I calculated the density of states near the Fermi level and work function of 13 films with (010) faces with optB88-vdW in CP2K, and the table below lists the results. I used structures relaxed with PBE as input for these calculations.

| crystal | crystal structure | film | DOS within 0.2 eV of the Fermi level (states/eV per atom) | work function (eV) |
|---|---|---|---|---|
| TiGe2(010) | Fddd | 10.8 Å | 0.52 | 4.68 |
| TiW(010) | Cmmm | 6.8 Å | 1.62 | 4.84 |
| NiIrSi2(010) | Pmn2_1 | 10.5 Å | 0.59 | 5.18 |
| TiTaAl4(010) | Amm2 | 5.9 Å | 0.63 | 4.54 |
| Ti5Nb(010) | Cm | 4.3 Å | 1.82 | 3.58 |
| Nb3CN2(010) | Immm | 6.6 Å | 0.60 | 3.54 |
| ZrTiSi2(010) | Pmc2_1 | 15.5 Å | 0.63 | 4.04 |
| HfPtSi2(010) | Pmc2_1 | 13.6 Å | 0.57 | 3.68 |
| TaNbAl6(010) | C2/m | 5.8 Å | 0.70 | 4.66 |
| CaLaCu4Ge4(010) | C2/m | 8.4 Å | 0.44 | 4.05 |
| TaNbAsP(010) | Imm2 | 5.1 Å | 0.96 | 4.71 |
| WMoC(010) | Pna2_1 | 9.1 Å | 0.60 | 4.44 |
| HfTiSi2(010) | P2_1/m | 7.4 Å | 0.59 | 3.93 |

The work function ranges from 3.54 eV for Nb3CN2(010) to 5.18 eV for NiIrSi2(010). There is no clear tendency linking the work function to the density of states near the Fermi level among these crystals. The density of states near the Fermi level hardly differs between NiIrSi2(010) (0.59 states/eV per atom) and Nb3CN2(010) (0.60 states/eV per atom), while the work function does, 5.18 eV against 3.54 eV.